For 9 crystals that contain tin, the effective electron mass, mean nearest-neighbour distance and density were calculated with PBE, using VASP, and the results are collected in the following table. The mean atomic mass given in the table is not a result of the calculations but follows directly from the formula.

```
crystal      structure  electron mass (mₑ)  mean nearest-neighbour distance (Å)  density (g/cm³)  mean atomic mass (u)
TiSi2SnO8         Pmmn                 1.6                               1.8234              5.0                    29
Ba2TiSnO6        Fm-3m                 0.5                               2.1936              6.4                    54
SrZrSnPbO6          Pm                 0.4                               2.1679              6.9                    60
Ba3Zr2SnO9      P4/mmm                 0.4                               2.2760              6.3                    57
ScNbSn2O6         Amm2                 0.4                               2.0000              5.4                    47
BaSrHfSnO6        P4/n                 0.4                               2.2093              7.2                    62
HfSiGeSnO8        Pmmm                 0.3                               1.9449              6.6                    44
Ba3ZrSn2O9      P4/mmm                 0.2                               2.2632              6.6                    59
SrLiLaSn3O9       P3m1                 0.2                               2.1291              5.9                    49
```

The table shows a broad tendency for the mean atomic mass to follow the mean nearest-neighbour distance: where the mean nearest-neighbour distance is larger, the mean atomic mass is usually higher too. Ba3Zr2SnO9 departs from this trend. Its mean nearest-neighbour distance is larger than that of SrZrSnPbO6 (2.2760 Å against 2.1679 Å), yet its mean atomic mass is lower (57 u against 60 u). These calculations leave open whether each crystal can be prepared. Some of the structures considered are known only on paper.